The table below lists the shear modulus, longitudinal speed of sound, mean nearest-neighbour distance and elastic constant C13 of 14 crystals of space group P6/mmm, all calculated with PET-OMat-S in UPET.

<table>
<tr><th>crystal</th><th>shear modulus (GPa)</th><th>longitudinal speed of sound (km/s)</th><th>mean nearest-neighbour distance (Å)</th><th>C13 (GPa)</th></tr>
<tr><td>ScPt5</td><td>68.5</td><td>4.20</td><td>2.72</td><td>125.86</td></tr>
<tr><td>YbPt5</td><td>75.5</td><td>4.07</td><td>2.74</td><td>124.28</td></tr>
<tr><td>LuCo3P2</td><td>86.8</td><td>5.72</td><td>2.37</td><td>113.87</td></tr>
<tr><td>ThNi5</td><td>68.5</td><td>4.90</td><td>2.51</td><td>103.71</td></tr>
<tr><td>YRu3Pb2</td><td>44.1</td><td>4.11</td><td>2.83</td><td>93.09</td></tr>
<tr><td>LaNi3Sn2</td><td>45.0</td><td>4.45</td><td>2.71</td><td>72.14</td></tr>
<tr><td>LaPd2Si3</td><td>36.0</td><td>4.77</td><td>2.69</td><td>65.73</td></tr>
<tr><td>ThAg2</td><td>29.9</td><td>3.37</td><td>2.98</td><td>58.19</td></tr>
<tr><td>FeNiSn2</td><td>47.0</td><td>4.42</td><td>2.65</td><td>52.17</td></tr>
<tr><td>Zr</td><td>43.0</td><td>4.84</td><td>2.99</td><td>43.67</td></tr>
<tr><td>Hf</td><td>51.9</td><td>3.52</td><td>2.95</td><td>38.45</td></tr>
<tr><td>Li2Pt</td><td>30.7</td><td>3.57</td><td>2.50</td><td>38.38</td></tr>
<tr><td>Ti</td><td>63.0</td><td>6.40</td><td>2.71</td><td>29.14</td></tr>
<tr><td>WO3</td><td>110.4</td><td>7.17</td><td>1.93</td><td>24.74</td></tr>
</table>

The elastic constant C13 ranges from 24.74 GPa for WO3 up to 125.86 GPa for ScPt5. Sorting the crystals by elastic constant C13 does not bring any clear order to the shear modulus. Of the crystals in the table, 3 contain platinum. Their elastic constant C13 averages 96.17 GPa, against 63.17 GPa for the others.